This table gives the volume per atom and density of 14 crystals with the bcc structure. The values are results of calculations with PW91 in GPAW.

```
crystal  volume per atom (Å³)  density (g/cm³)
In                     27.465             6.94
Ag                     17.918            10.00
Fe                     11.463             8.09
Ru                     14.218            11.80
Nb                     18.001             8.57
Cd                     23.204             8.04
Ni                     10.971             8.88
Mo                     15.777            10.10
Ta                     18.251            16.46
W                      16.121            18.94
Pd                     15.467            11.42
Li                     20.424             0.56
V                      13.492             6.27
Au                     18.312            17.86
```

In this table, the density and the volume per atom show no clear relation. Recall that density is mean atomic mass divided by volume per atom. When these are given in u and Å³, multiplication by 1.6605 yields g/cm³. The crystals Fe and Cd have almost equal density (8.09 g/cm³ and 8.04 g/cm³). Yet their volume per atom is clearly different (11.463 Å³ and 23.204 Å³). The density spans a range from 0.56 g/cm³ for Li to 18.94 g/cm³ for W.